# Results for crystals of space group I-42m that contain selenium: elastic constant C12, lattice parameter c and density

For 8 crystals of space group I-42m that contain selenium, the elastic constant C12, lattice parameter c and density were calculated with PET-OMat-S using UPET 0.3.1. The results are tabulated below.

\begin{tabular}{lrrr}
\hline
crystal & C12 (GPa) & c (Å) & density (g/cm³) \\
\hline
HfCoCu2Se4 & 62.61 & 11.2090 & 6.167 \\
Ga2NiSe4 & 28.18 & 11.5095 & 5.041 \\
Ga2FeSe4 & 32.03 & 11.3809 & 4.879 \\
Zn2AlCuSe4 & 47.33 & 11.2959 & 4.873 \\
MgAg2SiSe4 & 42.12 & 12.1596 & 4.694 \\
MgCu2SiSe4 & 52.86 & 11.0159 & 4.575 \\
Mg2GaAgSe4 & 39.86 & 11.5015 & 4.273 \\
Ca2GaAgSe4 & 35.38 & 12.1923 & 3.878 \\
\hline
\end{tabular}

HfCoCu2Se4 had the highest elastic constant C12, at 62.61 GPa, and Ga2NiSe4 the lowest, at 28.18 GPa. Crystals with a larger lattice parameter c mostly had a lower elastic constant C12. Against this, MgAg2SiSe4 had a larger lattice parameter c than Ga2FeSe4 (12.1596 Å and 11.3809 Å), while its elastic constant C12 was higher (42.12 GPa and 32.03 GPa). The 3 crystals that contain copper had a mean elastic constant C12 of 54.27 GPa. The others had a mean of 35.51 GPa. Whether every crystal listed here can be synthesised was not established by the calculations. Some are known only as hypothetical structures.